Films that contain magnesium: minimum direct gap, mean nearest-neighbour distance, electron affinity and ionisation energy

Below are 19 films that contain magnesium. For each, minimum direct gap, mean nearest-neighbour distance, electron affinity and ionisation energy were calculated with PBEsol, using VASP.

| crystal | crystal structure | film | minimum direct gap (eV) | mean nearest-neighbour distance (Å) | electron affinity (eV) | ionisation energy (eV) |
|---|---|---|---|---|---|---|
| MgGeO3(100) | – | 11 Å, O at the surface | 2.0 | 1.87 | 4.59 | 6.61 |
| MgHgO2(11-20) | P3m1 | 6.7 Å | 1.6 | 1.99 | 4.69 | 6.26 |
| MgZnCd2S4(010) | Cm | 4.0 Å | 2.8 | 2.33 | 3.56 | 6.34 |
| MgZnCdTe3(10-10) | P6_3mc | 7.7 Å | 1.7 | 2.68 | 3.70 | 5.36 |
| MgBeSe2(11-20) | P3m1 | 9.7 Å | 2.9 | 2.28 | 2.91 | 5.82 |
| MgTiO3(001) | C2/m | 12.7 Å | 3.0 | 1.90 | 3.66 | 6.57 |
| Mg4Be2Ge3(111) | – | 11 Å, Be at the surface | 0.6 | 2.68 | 4.60 | 4.92 |
| MgTi2SnO6(0001) | – | 9 Å, Sn at the surface | 3.0 | 1.92 | 3.00 | 5.84 |
| Mg5Si5As8P2(11-20) | – | 10 Å, P at the surface | 0.5 | 2.34 | 4.31 | 4.77 |
| Mg2PbSe3(001) | – | 9 Å, Mg at the surface | 0.6 | 2.83 | 4.84 | 5.11 |
| LiMgN(101) | P4_2/mmc | 5.8 Å | 1.1 | 2.08 | 2.18 | 3.30 |
| MgTe(11-20) | wurtzite | 6.8 Å | 2.7 | 2.74 | 3.13 | 5.80 |
| MgSiP2(110) | I-42d | 12.2 Å | 1.1 | 2.29 | 4.34 | 5.47 |
| Mg3Hg2SeS4(11-20) | R3m | 8.2 Å | 1.6 | 2.44 | 4.20 | 5.77 |
| MgF2(100) | rutile | 4.6 Å | 6.6 | 1.92 | 2.95 | 9.43 |
| MgZn2Te2Se(100) | Imm2 | 8.5 Å | 2.0 | 2.53 | 3.48 | 5.46 |
| BaMgC2O6(11-20) | R-3m | 7.5 Å | 3.8 | 1.50 | 2.68 | 6.51 |
| MgGeN2(11-20) | R3m | 9.6 Å | 0.7 | 1.86 | 4.15 | 4.90 |
| Mg2Zn3S5(11-20) | R3m | 3.9 Å | 3.1 | 2.28 | 3.26 | 6.36 |

The ionisation energy is highest for MgF2(100) (9.43 eV) and lowest for LiMgN(101) (3.30 eV). Crystals with a higher ionisation energy mostly have a larger minimum direct gap as well. Compare MgGeO3(100) and MgTi2SnO6(0001). For MgGeO3(100), the ionisation energy is 6.61 eV, for MgTi2SnO6(0001) it is 5.84 eV. So the ionisation energy of MgGeO3(100) is higher. But the minimum direct gap of MgGeO3(100), 2.0 eV, is smaller than that of MgTi2SnO6(0001), 3.0 eV.